**Crystals that contain gold: calculated density, volume per atom and formation energy**

Using the unnamed code with r2SCAN, I calculated the density, volume per atom and formation energy of 12 crystals that contain gold, as listed below. The mean atomic mass did not need a calculation and simply followed from the chemical formula.

| crystal | density (g/cm³) | mean atomic mass (u) | volume per atom (Å³) | formation energy (eV/atom) |
|---|---|---|---|---|
| AuSn3 (Cu3Au type) | 9.41 | 138 | 24.4 | 0.20 |
| Cu2Au4Pd3Sb3 (P3m1) | 10.86 | 133 | 20.4 | 0.09 |
| Ga2InAuSb4 (Pmm2) | 6.42 | 117 | 30.3 | -0.10 |
| AuSbTe (C2/c) | 8.69 | 149 | 28.4 | -0.13 |
| Cu2AuPdSn2 (I4mm) | 10.68 | 111 | 17.3 | -0.15 |
| CuAuPdSn2 (P3m1) | 10.55 | 121 | 19.0 | -0.16 |
| CaAu5 (F-43m) | 14.38 | 171 | 19.7 | -0.44 |
| LiScAuSn (F-43m) | 8.25 | 92 | 18.5 | -0.55 |
| In5AuSe8 (F-43m) | 6.30 | 100 | 26.4 | -0.60 |
| YGaAu (P6_3/mmc) | 9.47 | 119 | 20.8 | -0.90 |
| NiAuF6 (P-3) | 6.10 | 46 | 12.6 | -1.48 |
| Sr2Au2SeSF2 (P4mm) | 7.72 | 90 | 19.3 | -2.10 |

There was a general tendency for a higher formation energy to go with a higher mean atomic mass. One exception was Ga2InAuSb4: its formation energy was higher than that of CaAu5 (-0.10 eV/atom against -0.44 eV/atom), yet its mean atomic mass was lower (117 u against 171 u). The comparison of Cu2Au4Pd3Sb3 with AuSbTe was one more case that did not follow the trend. The formation energy was higher for Cu2Au4Pd3Sb3, at 0.09 eV/atom compared with -0.13 eV/atom for AuSbTe, yet the mean atomic mass of Cu2Au4Pd3Sb3 was lower, at 133 u compared with 149 u. Averaged over the 3 crystals that contain antimony, the formation energy was -0.05 eV/atom. For the others the mean was -0.69 eV/atom.